# Calculated density and mean nearest-neighbour distance of crystals of space group P-6m2 that contain cobalt

Below are 16 crystals of space group P-6m2 that contain cobalt. Their density and mean nearest-neighbour distance were calculated using MACE-MPA-0 as implemented in MACE.

```
crystal    density (g/cm³)  mean nearest-neighbour distance (Å)
Co3Pt2Re3             17.3                                2.616
Co3Ni3WMo             11.2                                2.517
TaCo6Mo               11.0                                2.496
InCo4Bi               10.6                                2.493
TiCo4W                10.5                                2.463
TaVCo6                10.4                                2.484
CoNiPd                 9.7                                2.456
Co2NiPd                9.6                                2.516
Co3Ge2                 8.2                                2.336
YCo4Si                 7.1                                2.454
V6CoCu                 6.9                                2.578
Co2SeS                 6.9                                2.392
LiCo6P4                6.6                                2.254
CoBC                   6.1                                1.824
Y2MnCoO6               5.0                                2.002
Al6CoAg                4.3                                2.481
```

The highest density belongs to Co3Pt2Re3 (17.3 g/cm³), the lowest density to Al6CoAg (4.3 g/cm³). In most cases a crystal with a higher density also has a larger mean nearest-neighbour distance. Not every pair fits. TiCo4W has a density of 10.5 g/cm³ and V6CoCu one of 6.9 g/cm³, yet the mean nearest-neighbour distance of TiCo4W (2.463 Å) is smaller than that of V6CoCu (2.578 Å).